Crystals of two elements and their calculated elastic constant C12 and volume per atom

For 9 crystals of two elements, the following table gives the elastic constant C12 and volume per atom as calculated with PET-OMat-S in UPET 0.3.1.

```
crystal,structure,C12 (GPa),volume per atom (Å³)
AlAu5,R32,140,17.5
NiW2,I4/mmm,248,14.6
Fe3Sb,Cu3Au type,71,13.6
MnCo7,P4/mmm,98,11.0
RuSi2,fluorite,145,15.3
ReW3,P4/mmm,195,15.9
Nb3Co,Pm-3n,87,16.5
Mn3Fe2,I4/mmm,160,11.1
HfO2,P4_2/nmc,225,11.2
```

We find no clear connection between the volume per atom and the elastic constant C12 of these crystals.